This entry lists 10 crystals that contain scandium together with their effective hole mass and band gap, which I obtained from LDA calculations in CP2K 2026.2. I did not calculate the mean atomic mass. It comes from the chemical formula alone.

| crystal | structure | hole mass (mₑ) | mean atomic mass (u) | band gap (eV) |
|---|---|---|---|---|
| ScAl3O6 | Cm | 2.056 | 22.19 | 4.2 |
| Y2Sc5InN8 | C222 | 0.355 | 39.34 | 0.3 |
| Sc2Se3 | R-3m | 0.685 | 65.37 | 0.9 |
| ScZnGaO4 | R3m | 2.304 | 34.87 | 2.4 |
| LaYSc2O6 | Cm | 1.749 | 41.37 | 3.2 |
| ScBSe3 | R-3c | 0.369 | 58.54 | 0.7 |
| ScBi2SbSe6 | R3m | 0.244 | 105.85 | 0.3 |
| Sc2Se3 | P-3m1 | 0.584 | 65.37 | 0.9 |
| ScBi2SbS6 | R3m | 0.350 | 77.70 | 0.6 |
| ScInN2 | P-4m2 | 1.064 | 46.95 | 1.3 |

On the whole, the band gap is larger where the effective hole mass is larger. Y2Sc5InN8 does not fit this: its effective hole mass is larger than that of ScBi2SbS6 (0.355 mₑ against 0.350 mₑ), yet its band gap is smaller (0.3 eV against 0.6 eV).

As a rule, band gaps from LDA fall short of the measured ones.